Each row is one of 6 crystals that contain yttrium, and the columns give the band gap and density. The numbers are calculated, using PBE as implemented in VASP 6.6.1.

| crystal | band gap (eV) | density (g/cm³) |
|---|---|---|
| Y2Sc2AlN5 (I4/mmm) | 0.2 | 4.85 |
| YScAlN3 (Imm2) | 0.6 | 4.77 |
| Y2VAlO7 (Cm) | 2.7 | 3.85 |
| YAl2InO6 (Imm2) | 2.3 | 5.67 |
| YBi2 (Cmce) | 0.0 | 9.12 |
| YAgTeO (P3m1) | 0.0 | 6.02 |

The density spans from 3.85 g/cm³ for Y2VAlO7 up to 9.12 g/cm³ for YBi2. If you sort by density, the band gap tends to drop as you go along. It is a tendency, not a strict rule. Not every pair fits. For YAl2InO6 the density is 5.67 g/cm³ and for Y2Sc2AlN5 it is 4.85 g/cm³, so YAl2InO6 is ahead there. Its band gap, however, is larger: 2.3 eV for YAl2InO6, 0.2 eV for Y2Sc2AlN5.